Calculations with G0W0@PBE in ABINIT 10.8.3 gave the band gaps of 13 crystals that contain bismuth, which are collected in this table. The geometries used here came from an earlier relaxation with PBEsol. Unlike the other columns, the mean atomic mass followed directly from the chemical formula.

```
crystal       structure  mean atomic mass (u)  band gap (eV)
AgBiF4             Cmmm                  65.5            4.0
TlBiCl4            Cmmm                  92.5            3.1
TlBiBr4            Cmmm                 122.2            2.3
NbBiO4             Cmmm                  61.0            2.1
ScBiO3             P3m1                  60.4            1.9
TlBiI4             Cmmm                 153.5            1.6
ZrCoBi     half-Heusler                 119.7            1.2
BaMg2Bi2          P-3m1                 120.8            1.2
Cs3Bi             Fm-3m                 151.9            1.1
Ca3BiN            Pm-3m                  68.6            0.8
BaLiBi            P-6m2                 117.8            0.8
K2Be2BiAs         P-6m2                  63.4            0.7
ScNiBi     half-Heusler                 104.2            0.6
```

The band gap ranged from 0.6 eV for ScNiBi to 4.0 eV for AgBiF4. Within this table, no clear connection was found between the band gap of a crystal and its mean atomic mass. The 3 crystals that contain thallium had a mean band gap of 2.3 eV, the others one of 1.4 eV.